### Overview of volume per atom and net spin moment per atom outside the frozen 4f shells in crystals of three elements

The values below are volume per atom and net spin moment per atom outside the frozen 4f shells of 10 crystals of three elements, computed with PBE+U as implemented in VASP.

```
crystal    structure  volume per atom (Å³)  net moment per atom, without frozen 4f (μB)
Eu2TbOs         Pnma                  30.9                                         3.61
Eu3Er2Ga3   P6_3/mcm                  29.3                                         2.97
Gd3Ho2Sn3   P6_3/mcm                  29.1                                         2.82
Gd2ErNi         Pnma                  26.5                                         3.81
Pr2EuS4        I-42d                  23.6                                         1.00
EuEr2Mn9        R-3m                  16.0                                         0.09
TmMnO3        P6_3cm                  12.4                                         0.00
NdFeO3          Pnma                  12.2                                         0.00
Tb2Mn2O7       Fd-3m                  11.6                                         0.55
TmNiO3          Pnma                  10.7                                         0.20
```

The largest volume per atom in the table belongs to Eu2TbOs (30.9 Å³), the smallest to TmNiO3 (10.7 Å³). Most crystals with a larger volume per atom also show a larger net spin moment per atom outside the frozen 4f shells, although the pattern is not strict. Compare TmMnO3 and TmNiO3: the volume per atom is 12.4 Å³ for TmMnO3 and 10.7 Å³ for TmNiO3, yet the net spin moment per atom outside the frozen 4f shells of TmMnO3, 0.00 μB, is smaller than that of TmNiO3, 0.20 μB. The mean volume per atom is 11.7 Å³ among the 4 crystals that contain oxygen and 25.9 Å³ among the others.